## Volume per atom and minimum direct gap of crystals that contain calcium

For 9 crystals that contain calcium, the volume per atom and minimum direct gap were calculated with r2SCAN using VASP 6.6.1, and the results are given below. No calculation is needed for the mean atomic mass, which follows from the formula.

| crystal | structure | mean atomic mass (u) | volume per atom (Å³) | minimum direct gap (eV) |
|---|---|---|---|---|
| CaAl2O4 | P2_1/m | 23 | 10.343 | 5.9 |
| CaSc2HfO6 | P4/mmm | 40 | 12.387 | 2.1 |
| BaCaZrTiO6 | F-43m | 41 | 13.231 | 2.9 |
| CaCd3O4 | Pm-3m | 55 | 13.320 | 1.4 |
| BaCaZr2O6 | I-42m | 46 | 13.986 | 4.2 |
| SrCaZr2O6 | P4mm | 41 | 14.293 | 4.1 |
| CaPb2O5 | C2/c | 67 | 15.487 | 0.8 |
| CaCo2Se4 | spinel | 68 | 21.543 | 1.1 |
| Ca3P4 | Fdd2 | 35 | 22.412 | 1.3 |

Of all entries, Ca3P4 has the largest volume per atom (22.412 Å³) and CaAl2O4 the smallest (10.343 Å³). Across the table, the minimum direct gap tends to be smaller in crystals whose volume per atom is larger. The tendency does not hold for BaCaZr2O6 and CaSc2HfO6. Although the volume per atom of BaCaZr2O6, 13.986 Å³, is larger than that of CaSc2HfO6, 12.387 Å³, its minimum direct gap of 4.2 eV is larger than the 2.1 eV of CaSc2HfO6. SrCaZr2O6 and CaCd3O4 also break the tendency: SrCaZr2O6 has the larger volume per atom (14.293 Å³ against 13.320 Å³), yet its minimum direct gap is larger (4.1 eV against 1.4 eV).